The following 11 crystals of space group Imma are shown with maximum atomic spin moments. The calculations used r2SCAN and were run in VASP. All calculations start from structures relaxed with PBE+U. The mean atomic mass was not calculated with the other values. It is taken from the formula.

```
crystal    mean atomic mass (u)  max. spin moment of an atom (μB)
CoBiO4                     55.3                               0.0
ZnNiSnO4                   43.8                               1.7
KNi2F5                     31.4                               1.8
Li2VZnF7                   23.9                               1.9
Na2CoNiF7                  27.0                               3.2
LiMnBiO4                   47.8                               3.7
LiMnSnO4                   34.9                               3.8
KFeNiF5                    31.1                               4.0
Y2FeSbO7                   42.5                               4.1
CsCdFeF6                   46.1                               4.3
Li2MnSnO4                  31.4                               4.5
```

The mean atomic mass and the maximum atomic spin moment show no clear relation here. Li2MnSnO4 has the largest maximum atomic spin moment in the table, 4.5 μB. CoBiO4 has the smallest maximum atomic spin moment, 0.0 μB. Compare KNi2F5 and KFeNiF5. Their mean atomic mass is almost equal (31.4 u and 31.1 u), but their maximum atomic spin moment is not (1.8 μB and 4.0 μB).